### Calculated density of states near the Fermi level, surface energy and work function of films with (11-20) faces that contain carbon

For 9 films with (11-20) faces that contain carbon, the density of states near the Fermi level, surface energy and work function were calculated with PBE. The program used was CP2K 2026.2. The table below shows the results.

| crystal | crystal structure | film | DOS within 0.2 eV of the Fermi level (states/eV per atom) | surface energy (J/m²) | work function (eV) |
|---|---|---|---|---|---|
| WSi3C4(11-20) | P3m1 | 4.7 Å | 0.239 | 2.3 | 4.88 |
| SiGe6C(11-20) | P3m1 | 5.8 Å | 0.398 | 0.7 | 4.79 |
| TaNbC2(11-20) | P-6m2 | 9.3 Å | 0.359 | 2.2 | 4.07 |
| Nb2WCN2(11-20) | P3m1 | 4.4 Å | 0.739 | 3.1 | 4.04 |
| NbMoCN(11-20) | P3m1 | 7.3 Å | 0.418 | 2.5 | 3.71 |
| GePb3C2(11-20) | P3m1 | 6.0 Å | 0.248 | -0.2 | 3.59 |
| Ti2InC(11-20) | P6_3/mmc | 6.2 Å | 0.878 | 2.1 | 3.43 |
| Ti2C(11-20) | R-3m | 4.6 Å | 1.183 | 2.9 | 2.99 |
| Y2C(11-20) | R-3m | 9.0 Å | 0.978 | 1.3 | 2.70 |

Among these crystals, the density of states near the Fermi level ranges from 0.239 states/eV per atom for WSi3C4(11-20) to 1.183 states/eV per atom for Ti2C(11-20). As a rule of thumb for this table, the larger the work function, the lower the density of states near the Fermi level. Not every pair of crystals follows it. SiGe6C(11-20) and GePb3C2(11-20) do not follow this tendency. SiGe6C(11-20) has the larger work function (4.79 eV against 3.59 eV), but its density of states near the Fermi level is higher (0.398 states/eV per atom against 0.248 states/eV per atom). Compare TaNbC2(11-20) and Nb2WCN2(11-20). Their work functions are close, 4.07 eV against 4.04 eV. Their densities of states near the Fermi level are not: 0.359 states/eV per atom against 0.739 states/eV per atom.